For 12 crystals that contain indium, the formation energies were calculated with PBEsol, using CP2K 2026.2, and the results are collected in the following table. It should be kept in mind that the mean atomic mass depends only on the formula and is not a computed result.

```
crystal,structure,mean atomic mass (u),formation energy (eV/atom)
ScInCdC2,P-4m2,59.24,0.84
InCd3,Cu3Au type,113.01,0.03
In2AgAuSn2,P-6m2,128.65,0.02
GaInSb2,R3m,107.02,-0.08
Ga2In3Sb5,C2,109.27,-0.10
GaIn6SbAs6,R3m,95.00,-0.18
AlIn4N5,R3m,55.63,-0.24
AlIn3As3P,R3m,78.40,-0.25
Sc2GaIn3N6,C2/m,49.01,-0.58
YScIn2N4,Imma,52.44,-0.86
YSc2In2N5,R-3m,47.85,-1.15
LuIn2BiO6,P-3m1,70.96,-1.90
```

At one end of the range lies ScInCdC2, whose formation energy of 0.84 eV/atom is the highest in the table. At the other end lies LuIn2BiO6, with -1.90 eV/atom. A tendency can be seen in the table: where the mean atomic mass is higher, the formation energy is usually higher too. The trend does not hold for Ga2In3Sb5 and ScInCdC2: although Ga2In3Sb5 has the higher mean atomic mass of the two (109.27 u against 59.24 u), its formation energy of -0.10 eV/atom is lower than the 0.84 eV/atom of ScInCdC2.